The table lists effective electron mass, effective hole mass and band gap for 11 crystals of four elements. All values were calculated with BLYP in VASP. Before these calculations, the structures had been relaxed with PBEsol. These calculations do not show whether all of these crystals can be made. Some exist only on paper.

```json
[
  {"crystal": "Si3Ge3SnC", "structure": "Cm", "electron mass (mₑ)": 0.27, "hole mass (mₑ)": 0.19, "band gap (eV)": 0.333},
  {"crystal": "MnZn3Te3Se", "structure": "Amm2", "electron mass (mₑ)": 1.23, "hole mass (mₑ)": 0.22, "band gap (eV)": 0.427},
  {"crystal": "LiGaSeS", "structure": "Pmn2_1", "electron mass (mₑ)": 0.28, "hole mass (mₑ)": 0.83, "band gap (eV)": 0.745},
  {"crystal": "ScZn2Al3O8", "structure": "R-3m", "electron mass (mₑ)": 0.38, "hole mass (mₑ)": 1.37, "band gap (eV)": 3.847},
  {"crystal": "La2CuAgSe4", "structure": "Pma2", "electron mass (mₑ)": 0.40, "hole mass (mₑ)": 0.81, "band gap (eV)": 1.118},
  {"crystal": "NaLiIn2Se4", "structure": "C222_1", "electron mass (mₑ)": 0.24, "hole mass (mₑ)": 0.60, "band gap (eV)": 1.512},
  {"crystal": "NaLiGa2Se4", "structure": "C222_1", "electron mass (mₑ)": 0.27, "hole mass (mₑ)": 0.62, "band gap (eV)": 1.940},
  {"crystal": "AlInCdO4", "structure": "R3m", "electron mass (mₑ)": 0.25, "hole mass (mₑ)": 2.68, "band gap (eV)": 1.220},
  {"crystal": "YSc5InN7", "structure": "Cm", "electron mass (mₑ)": 0.34, "hole mass (mₑ)": 0.50, "band gap (eV)": 0.534},
  {"crystal": "HfTi2SiO8", "structure": "Pm", "electron mass (mₑ)": 1.15, "hole mass (mₑ)": 1.94, "band gap (eV)": 1.772},
  {"crystal": "Zn2Al3InO8", "structure": "R-3m", "electron mass (mₑ)": 0.32, "hole mass (mₑ)": 1.81, "band gap (eV)": 3.018}
]
```

Sorted by effective hole mass, the crystals show a mostly rising band gap. A crystal with a larger effective hole mass usually has a larger band gap. LiGaSeS and NaLiIn2Se4 break the trend. The effective hole mass is larger for LiGaSeS (0.83 mₑ) than for NaLiIn2Se4 (0.60 mₑ). The band gap is smaller for LiGaSeS (0.745 eV) than for NaLiIn2Se4 (1.512 eV). ScZn2Al3O8 has the largest band gap in the table, 3.847 eV. The smallest band gap belongs to Si3Ge3SnC, with 0.333 eV. For the 3 crystals that contain aluminium, the band gap averages 2.695 eV. For the remaining crystals it averages 1.048 eV.